Calculated net spin moment per atom and volume per atom of crystals that contain titanium

Below are net spin moment per atom and volume per atom of 11 crystals that contain titanium, all computed with PBE+D3(BJ) using VASP.

```json
[
  {"crystal": "TiReS4", "structure": "P-6m2", "net moment per atom (μB)": 0.098, "volume per atom (Å³)": 17.6},
  {"crystal": "TiVSe2S2", "structure": "P3m1", "net moment per atom (μB)": 0.133, "volume per atom (Å³)": 18.8},
  {"crystal": "TiReSe3S", "structure": "P3m1", "net moment per atom (μB)": 0.047, "volume per atom (Å³)": 19.7},
  {"crystal": "Ti2I3Cl3", "structure": "Pm", "net moment per atom (μB)": 0.034, "volume per atom (Å³)": 29.5},
  {"crystal": "TiCl3", "structure": "R-3", "net moment per atom (μB)": 0.250, "volume per atom (Å³)": 22.3},
  {"crystal": "TiIrBr6", "structure": "C2/c", "net moment per atom (μB)": 0.125, "volume per atom (Å³)": 26.5},
  {"crystal": "TiV3Se4S4", "structure": "P-6m2", "net moment per atom (μB)": 0.208, "volume per atom (Å³)": 18.3},
  {"crystal": "LiTi3O6", "structure": "P-3m1", "net moment per atom (μB)": 0.098, "volume per atom (Å³)": 10.7},
  {"crystal": "TiAlO3", "structure": "P3m1", "net moment per atom (μB)": 0.199, "volume per atom (Å³)": 10.7},
  {"crystal": "TiPS3", "structure": "R-3", "net moment per atom (μB)": 0.128, "volume per atom (Å³)": 18.1},
  {"crystal": "TiReMo2S8", "structure": "P3m1", "net moment per atom (μB)": 0.048, "volume per atom (Å³)": 17.4}
]
```

The volume per atom and the net spin moment per atom show no clear relation in this table.